## A table of point defects in crystals that contain platinum with substitution energy and density of states near the Fermi level

This table lists 6 point defects in crystals that contain platinum. For each one it gives the substitution energy and density of states near the Fermi level. All values were calculated with BEEF-vdW in VASP.

```
crystal  crystal structure                      defect  substitution energy (eV)  DOS within 0.4 eV of the Fermi level (states/eV per atom)
CuPt7                Fm-3m  Pd-doped, cell of 32 atoms                       0.0                                                      1.271
AuPt                  R-3m  Ni-doped, cell of 32 atoms                       0.3                                                      0.767
PtSi                  Pnma  Zr-doped, cell of 32 atoms                       0.6                                                      0.315
Al2Pt         antifluorite  Zn-doped, cell of 24 atoms                       0.7                                                      0.400
PtSn2             fluorite  Au-doped, cell of 24 atoms                       1.1                                                      0.428
Al3Pt2               P-3m1  Sn-doped, cell of 45 atoms                       1.4                                                      0.196
```

Now compare the density of states near the Fermi level with the substitution energy. A higher density of states near the Fermi level mostly comes with a lower substitution energy. Here's an exception. The density of states near the Fermi level of Au-doped PtSn2, 0.428 states/eV per atom, is higher than the 0.315 states/eV per atom of Zr-doped PtSi. Even so, the substitution energy of Au-doped PtSn2 is higher: 1.1 eV, where Zr-doped PtSi has 0.6 eV. Which crystal has the highest substitution energy? That's Sn-doped Al3Pt2, at 1.4 eV. The lowest belongs to Pd-doped CuPt7, at 0.0 eV.